Calculations with SevenNet-l3i5 in SevenNet give the Poisson's ratio and maximum zone-centre phonon frequency without LO shift of the 7 crystals of space group R3 shown in the table.

<table>
<tr><th>crystal</th><th>Poisson's ratio</th><th>max. phonon at Γ, no LO shift (cm⁻¹)</th></tr>
<tr><td>LuAl3O6</td><td>0.2749</td><td>719.7</td></tr>
<tr><td>Li2NbAsO6</td><td>0.3146</td><td>717.1</td></tr>
<tr><td>Ta3Nb3AlPt</td><td>0.3872</td><td>291.2</td></tr>
<tr><td>Sc2GaInSe6</td><td>0.3404</td><td>234.1</td></tr>
<tr><td>LiTa2AgO6</td><td>0.2775</td><td>885.6</td></tr>
<tr><td>AlGaIn2Se6</td><td>0.4040</td><td>239.3</td></tr>
<tr><td>AlGa2InS6</td><td>0.3865</td><td>342.6</td></tr>
</table>

- Of the crystals listed, LiTa2AgO6 has the highest maximum zone-centre phonon frequency without LO shift (885.6 cm⁻¹) and Sc2GaInSe6 the lowest maximum zone-centre phonon frequency without LO shift (234.1 cm⁻¹).
- A higher Poisson's ratio tends to go with a lower maximum zone-centre phonon frequency without LO shift.
- The tendency does not hold for Ta3Nb3AlPt and Sc2GaInSe6: the Poisson's ratio of Ta3Nb3AlPt is higher (0.3872 against 0.3404), while its maximum zone-centre phonon frequency without LO shift is higher (291.2 cm⁻¹ against 234.1 cm⁻¹).
- Crystals that contain oxygen, 3 in number, average a maximum zone-centre phonon frequency without LO shift of 774.1 cm⁻¹, the others 276.8 cm⁻¹.

Such calculations leave open whether every one of these crystals can be made, and some are known only on paper.